What follows is a table of density of states near the Fermi level, volume per atom and formation energy for 9 crystals of space group P4/mmm, computed with VASP 6.6.1 at the PBEsol level. The mean atomic mass listed here follows from the formula and is therefore independent of the calculations.

| crystal | DOS within 0.2 eV of the Fermi level (states/eV per atom) | volume per atom (Å³) | formation energy (eV/atom) | mean atomic mass (u) |
|---|---|---|---|---|
| GaTlSb2 | 0.5 | 25.78 | 0.10 | 129 |
| LaYSb2 | 0.1 | 31.18 | -1.19 | 118 |
| TeSe | 0.5 | 26.82 | 0.06 | 103 |
| TiZnPd2 | 0.9 | 14.58 | -0.56 | 82 |
| NbWC2 | 0.4 | 10.60 | -0.23 | 75 |
| LuYAl6 | 0.3 | 18.33 | -0.44 | 53 |
| SrSc2PbO6 | 1.0 | 13.68 | -2.44 | 48 |
| Mg4P2Se | 0.4 | 21.18 | -0.52 | 34 |
| Mg2VFeO6 | 0.3 | 10.04 | -1.95 | 25 |

No clear trend connects the volume per atom with the density of states near the Fermi level here.